# The effective electron mass and effective hole mass of crystals that contain germanium

The table below lists the effective electron mass and effective hole mass of 9 crystals that contain germanium, all calculated with LDA in VASP. The crystal structures were relaxed beforehand with PBEsol, a different method from the one used for these values.

```
crystal     structure  electron mass (mₑ)  hole mass (mₑ)
MgCdGeSnO6         R3               0.233             2.0
Si2Ge3SnN8         Pm               0.322             1.4
Mg2GeSnO6          R3               0.325             2.0
Si3Ge2SnN8       C2/m               0.340             0.6
ZnSi2GeO7          C2               0.388             2.0
SiGe2CN4O2         P1               0.600             1.6
SiGeO4             C2               0.617             4.5
ZrSi4GeN8          Pm               0.772             1.2
TiSi2Ge3N8         Pm               1.397             1.2
```

SiGeO4 has the largest effective hole mass in the table, at 4.5 mₑ, and Si3Ge2SnN8 the smallest, at 0.6 mₑ. In this table, effective electron mass and effective hole mass show no clear connection. Averaged over the 5 crystals that contain nitrogen, the effective hole mass is 1.2 mₑ. Averaged over all the others, it is 2.6 mₑ.